All values in the table are calculated. They cover the minimum direct gap, effective hole mass and density of 9 crystals that contain germanium and come from PBE+D3 runs in CP2K 2026.2.

| crystal | minimum direct gap (eV) | hole mass (mₑ) | density (g/cm³) |
|---|---|---|---|
| CaGaGeH (P3m1) | 0.848 | 0.138 | 4.340 |
| MgGeSn2N4 (C2) | 0.948 | 0.805 | 5.314 |
| ZnGeO3 (R3c) | 1.182 | 2.704 | 6.192 |
| ZnGeN2 (Pna2_1) | 1.730 | 0.455 | 5.900 |
| MgGeO3 (Pnma) | 2.537 | 1.173 | 5.008 |
| MgGeN2 (Pna2_1) | 2.635 | 0.553 | 4.279 |
| Ge2N2O (Imm2) | 3.045 | 1.430 | 4.500 |
| Si2GeSnO8 (P3) | 3.312 | 2.338 | 2.925 |
| GeCO4 (P2_1) | 3.705 | 3.987 | 3.889 |

- Of these crystals, ZnGeO3 has the highest density, at 6.192 g/cm³, whilst Si2GeSnO8 has the lowest density, at 2.925 g/cm³.
- Crystals with a higher density tend to have a smaller minimum direct gap.
- The tendency does not hold for ZnGeN2 against CaGaGeH: the density is higher for ZnGeN2 (5.900 g/cm³ against 4.340 g/cm³), whereas its minimum direct gap is larger (1.730 eV against 0.848 eV).